**Elastic constant C12, elastic constant C44 and Young's modulus for a set of crystals that contain chlorine**

Below you will find 17 crystals that contain chlorine with their elastic constant C12, elastic constant C44 and Young's modulus, all of them computed with PET-MAD-S 1.6 in UPET 0.3.1.

| crystal | structure | C12 (GPa) | C44 (GPa) | Young's modulus (GPa) |
|---|---|---|---|---|
| CsTlCl2 | P-3m1 | 13.9 | 11 | 18 |
| Rb5ICl4 | P4/mmm | 8.2 | 4 | 18 |
| Cs4WSnCl12 | P4/mmm | 4.3 | 9 | 17 |
| SrHfCl2 | P-3m1 | 33.8 | 35 | 84 |
| Cs2SnPbCl6 | P4/mmm | 11.0 | 6 | 26 |
| Cs2LiLaCl6 | P4/mmm | 10.4 | 10 | 28 |
| La2AsClF2 | P4mm | 45.2 | 27 | 81 |
| Cs2PtCl6 | Fm-3m | 8.0 | 9 | 17 |
| SrLi4Se2Cl2 | P4/mmm | 14.2 | 6 | 27 |
| CuCl | zinc blende | 57.3 | 15 | 28 |
| CsSrBrCl2 | P4/mmm | 9.3 | 6 | 27 |
| Cu4Br3Cl | Pm-3m | 57.8 | 9 | 29 |
| CsRbCl2 | R-3m | 8.1 | 13 | 20 |
| SrAgSeCl | P4/nmm | 26.6 | 19 | 50 |
| Hf2SeSCl4 | P4/mmm | 12.7 | 22 | 78 |
| Na3ICl2 | P-3m1 | 13.8 | 17 | 36 |
| CsSnICl2 | P4/mmm | 15.8 | 4 | 25 |

There is a general tendency for the Young's modulus and the elastic constant C12 to rise together, though not in every case. Compare CsSrBrCl2 and CsTlCl2: the Young's modulus is higher for CsSrBrCl2 (27 GPa, against 18 GPa), but the elastic constant C12 is lower (9.3 GPa, against 13.9 GPa). Of Cs2LiLaCl6 and CsSnICl2, Cs2LiLaCl6 has the higher Young's modulus, 28 GPa to 25 GPa, and still its elastic constant C12 (10.4 GPa) is lower than that of CsSnICl2 (15.8 GPa). So this pair breaks the tendency too. The lowest elastic constant C12 belongs to Cs4WSnCl12, at 4.3 GPa. The highest belongs to Cu4Br3Cl, at 57.8 GPa.